## Table of electron affinity, surface energy and minimum direct gap for films with (010) faces

The table below lists the electron affinity, surface energy and minimum direct gap of 16 films with (010) faces. All values were calculated with PBE in VASP.

| crystal | crystal structure | film | electron affinity (eV) | surface energy (J/m²) | minimum direct gap (eV) |
|---|---|---|---|---|---|
| AlBN2(010) | Cm | 5.3 Å | 3.13 | 1.7 | 1.993 |
| Y2O3(010) | Pbcn | 8.7 Å | 2.64 | 1.4 | 2.701 |
| NaAlO2(010) | Pna2_1 | 10.6 Å | 2.61 | 1.4 | 3.079 |
| TaPO(010) | P2_1/c | 5.7 Å | 4.67 | 1.0 | 0.286 |
| Mg2ZnO3(010) | Immm | 4.3 Å | 2.83 | 0.8 | 2.251 |
| TiO2(010) | Pbcn | 5.6 Å | 4.62 | 0.8 | 2.782 |
| ZnCdO2(010) | Pmc2_1 | 12.1 Å | 5.03 | 0.7 | 0.486 |
| LuTaO4(010) | Pc | 5.1 Å | 3.62 | 0.7 | 3.859 |
| KYC4(010) | C2/m | 9.7 Å | 3.04 | 0.6 | 2.473 |
| ZnCd3Se2S2(010) | Cm | 6.3 Å | 4.09 | 0.3 | 1.666 |
| Ga2Se3(010) | Cc | 12.0 Å | 4.17 | 0.3 | 1.280 |
| Mg4Te3Se(010) | Cm | 11.3 Å | 3.38 | 0.3 | 2.465 |
| ZnCd2Te2S(010) | Cm | 6.6 Å | 3.86 | 0.3 | 1.641 |
| AgBiS(010) | Pnma | 6.6 Å | 4.29 | 0.2 | 0.746 |
| Sn2TeS3(010) | Imm2 | 8.0 Å | 5.20 | 0.1 | 0.533 |
| LaSeBr(010) | Pnma | 9.0 Å | 4.25 | 0.1 | 2.091 |

Among these crystals the electron affinity is largest for Sn2TeS3(010) and smallest for NaAlO2(010), with values of 5.20 eV and 2.61 eV. As a rule, crystals with a larger minimum direct gap have a smaller electron affinity, though the tendency is not strict.

Compare TiO2(010) with AlBN2(010): the minimum direct gap of TiO2(010) is larger (2.782 eV against 1.993 eV), while its electron affinity is larger (4.62 eV against 3.13 eV). This runs against the tendency. The same departure from the tendency also appears for LuTaO4(010) and Mg2ZnO3(010): the minimum direct gap of LuTaO4(010) is larger (3.859 eV versus 2.251 eV), but its electron affinity is larger, at 3.62 eV compared with 2.83 eV.